What the table holds is the lattice parameter a and density of 8 crystals of the Cu3Au type that contain bismuth, and every value comes from a PBEsol calculation run in VASP.

```
crystal   a (Å)  density (g/cm³)
Ag3Bi    4.2847             11.2
Mg3Bi    4.5626              4.9
AuBi3    4.7529             12.7
NaBi3    4.8854              9.3
CaBi3    4.9153              9.3
LaBi3    4.9397             10.6
SrBi3    4.9872              9.6
BaBi3    5.0581              9.8
```

There is no obvious connection in this table between the density of a crystal and its lattice parameter a. For CaBi3 9.3 g/cm³, SrBi3 9.6 g/cm³, BaBi3 9.8 g/cm³, where one element steps down a group, the density increases from each crystal to the next. Of all the crystals here, AuBi3 gives the highest density, 12.7 g/cm³, and Mg3Bi the lowest density, 4.9 g/cm³.